The table below lists the maximum gap near the Fermi level and outward shift of the neighbours of 8 point defects in crystals that contain oxygen, calculated with PBEsol+D3 in SIESTA.

```
crystal    crystal structure                                                               defect  max. gap near the Fermi level (eV)  mean outward shift of neighbours (Å)
NaHO                    Pbcm                                          O vacancy, cell of 23 atoms                                4.00                                  -1.1
Al2CuAuO4              P-6m2                  O vacancy (next to 3 Al and 1 Cu), cell of 31 atoms                                1.34                                  -0.1
Al4SiO8                 C2/m                           O vacancy (next to 4 Al), cell of 25 atoms                                3.52                                  -0.1
In2O3                    R3m                            O vacancy (site 2 of 3), cell of 34 atoms                                0.77                                  -0.1
CdO                rock salt                                          O vacancy, cell of 31 atoms                                0.35                                   0.0
SrSb2O6                P-31m                                         Sb vacancy, cell of 26 atoms                                1.75                                   0.1
MgZnO2                P4/mmm  Zn vacancy, +3% biaxial strain in the (001) plane, cell of 31 atoms                                1.76                                   0.2
Cs2HgO2               I4/mmm  Cs vacancy, −2% biaxial strain in the (001) plane, cell of 24 atoms                                2.22                                   0.3
```

The maximum gap near the Fermi level ranges from 0.35 eV for the O vacancy in CdO to 4.00 eV for the O vacancy in NaHO. No clear trend connects the outward shift of the neighbours with the maximum gap near the Fermi level among these crystals.